The table below lists the mean nearest-neighbour distance and surface energy I have calculated so far for 14 films that contain barium, using r2SCAN in the unnamed code.

```
crystal	crystal structure	film	mean nearest-neighbour distance (Å)	surface energy (J/m²)
BaRu2O6(11-20)	P-31m	7.9 Å	1.9271	0.70
BaO2(001)	I4/mmm	3.4 Å	1.9326	0.37
Ba2YCu3O6(101)	P4/mmm	3.7 Å	2.0009	1.00
Ba3MoO6(010)	C2/m	6.0 Å	2.1103	0.58
Ba2SnPbO6(100)	I4/m	11.8 Å	2.1653	1.09
Ba2IrO4(100)	I4/mmm	6.0 Å	2.2247	1.06
Ba2MoO4(001)	I4/mmm	20.2 Å	2.2342	0.50
BaTiS4(001)	C2/c	13.9 Å	2.3204	0.29
BaPt4Si4(100)	I4/m	16.9 Å	2.4782	1.27
BaMo3Se3(0001)	P6_3/m	11.2 Å	2.6968	0.91
Ba2Sr2P2O(100)	I4/mmm	7.2 Å	2.7635	0.91
BaCd2As2(10-11)	P-3m1	13.9 Å	2.8082	0.73
BaSi(100)	Cmcm	9.9 Å	2.8856	0.84
BaAgBi(11-20)	P6_3/mmc	7.4 Å	3.0254	0.68
```

The surface energy ranges from 0.29 J/m² for BaTiS4(001) to 1.27 J/m² for BaPt4Si4(100). I looked for a trend between surface energy and mean nearest-neighbour distance but found none that is clear in these data.